This table lists the effective electron mass, band gap and effective hole mass of 6 crystals with the rock-salt structure, which I calculated with LDA in GPAW. The structures used here had already been relaxed with PBEsol. Note on the mean atomic mass: it is derived from the formula, not from the calculations.

```
crystal  electron mass (mₑ)  band gap (eV)  hole mass (mₑ)  mean atomic mass (u)
AgCl                    0.2            0.6            0.63                  71.7
MgSe                    0.3            1.7            0.35                  51.6
SrSe                    0.4            2.0            0.39                  83.3
TlCl                    0.3            2.0            0.39                 119.9
KCl                     0.4            4.7            1.63                  37.3
LiCl                    0.5            6.2            1.29                  21.2
```

The effective electron mass is largest for LiCl, at 0.5 mₑ, and smallest for AgCl, at 0.2 mₑ. Most crystals with a larger effective electron mass also come out with a larger band gap.